The mean nearest-neighbour distance, formation energy and density given below for 17 crystals that contain iodine come from calculations with PBEsol in GPAW 26.7.0. Unlike the other columns, the mean atomic mass comes straight from the chemical formula and was not calculated.

```
crystal             structure  mean atomic mass (u)  mean nearest-neighbour distance (Å)  formation energy (eV/atom)  density (g/cm³)
CsGeI3       cubic perovskite                 117.2                               3.1794                      -1.027            4.807
K2AuBiI6                Fm-3m                 124.6                               3.1667                      -0.886            4.949
Cs2AuBiI6              P4/mmm                 143.3                               3.1650                      -0.955            5.545
CsSnI2Cl                 Pmmm                 108.2                               3.1604                      -1.222            4.421
Cs2RbI3                I4/mmm                 122.0                               3.7204                      -1.695            3.783
KGeI3        cubic perovskite                  98.5                               3.1471                      -0.940            4.164
CsSnI2Br               P4/mmm                 117.1                               3.2307                      -1.196            4.424
CsNaPb2I6              P4/mmm                 133.2                               3.3648                      -1.009            4.552
InTlI2                 P4/mmm                 143.2                               3.5579                      -0.626            6.841
Li2ICl                   P3m1                  44.1                               2.4581                      -1.592            2.812
CsGeI2F                P4/mmm                  95.7                               2.8350                      -1.417            4.920
Cs3RbBa4I12                Pm                 127.8                               3.4821                      -1.908            4.473
CsBaI3       cubic perovskite                 130.2                               3.5969                      -1.813            3.687
Cs2SnPbI6              P4/mmm                 135.3                               3.3332                      -1.161            4.751
KSnI3        cubic perovskite                 107.7                               3.3088                      -1.021            3.918
Na3SbAs2I2               Fmm2                  74.3                               2.8748                      -0.449            4.136
Rb2CdI2Cl2             I4/mmm                  86.9                               2.9442                      -1.492            4.098
```

The largest mean nearest-neighbour distance in the table belongs to Cs2RbI3, at 3.7204 Å, while Li2ICl has the smallest, at 2.4581 Å. The mean atomic mass and the mean nearest-neighbour distance broadly rise together: a higher mean atomic mass usually comes with a larger mean nearest-neighbour distance. A counterexample is Cs2AuBiI6, whose mean atomic mass (143.3 u) is higher than that of Cs2RbI3 (122.0 u) but whose mean nearest-neighbour distance (3.1650 Å) is smaller than the value for Cs2RbI3 (3.7204 Å).